The values in the following table are minimum direct gap, electron affinity and surface energy for 8 films with (11-20) faces, all computed with PBEsol in GPAW 26.7.0.

```json
[
  {"crystal": "CaCd2As2(11-20)", "crystal structure": "P-3m1", "film": "6.6 Å", "minimum direct gap (eV)": 0.19, "electron affinity (eV)": 4.18, "surface energy (J/m²)": 0.76},
  {"crystal": "AlGa2P3(11-20)", "crystal structure": "P3m1", "film": "5.8 Å", "minimum direct gap (eV)": 0.54, "electron affinity (eV)": 5.11, "surface energy (J/m²)": 1.00},
  {"crystal": "YNbSN2(11-20)", "crystal structure": "P-6m2", "film": "7.3 Å", "minimum direct gap (eV)": 0.72, "electron affinity (eV)": 4.82, "surface energy (J/m²)": 0.91},
  {"crystal": "YScAlN3(11-20)", "crystal structure": "P3m1", "film": "6.4 Å", "minimum direct gap (eV)": 1.46, "electron affinity (eV)": 2.05, "surface energy (J/m²)": 2.09},
  {"crystal": "LiAlS2(11-20)", "crystal structure": "R3m", "film": "5.6 Å", "minimum direct gap (eV)": 1.99, "electron affinity (eV)": 4.18, "surface energy (J/m²)": 0.46},
  {"crystal": "Cd2AsCl(11-20)", "crystal structure": "P3m1", "film": "4.4 Å", "minimum direct gap (eV)": 2.02, "electron affinity (eV)": 3.85, "surface energy (J/m²)": 0.14},
  {"crystal": "InAgS2(11-20)", "crystal structure": "P3m1", "film": "4.1 Å", "minimum direct gap (eV)": 2.17, "electron affinity (eV)": 3.94, "surface energy (J/m²)": 0.23},
  {"crystal": "LuYO3(11-20)", "crystal structure": "P6_3/mmc", "film": "5.5 Å", "minimum direct gap (eV)": 2.29, "electron affinity (eV)": 1.88, "surface energy (J/m²)": 1.40}
]
```

There is a tendency for the minimum direct gap to go down as the electron affinity goes up, with some exceptions. InAgS2(11-20) and YScAlN3(11-20) go against this tendency. InAgS2(11-20) has the larger electron affinity (3.94 eV against 2.05 eV), yet its minimum direct gap is larger (2.17 eV against 1.46 eV). Of all entries, LuYO3(11-20) shows the largest minimum direct gap (2.29 eV) and CaCd2As2(11-20) the smallest (0.19 eV).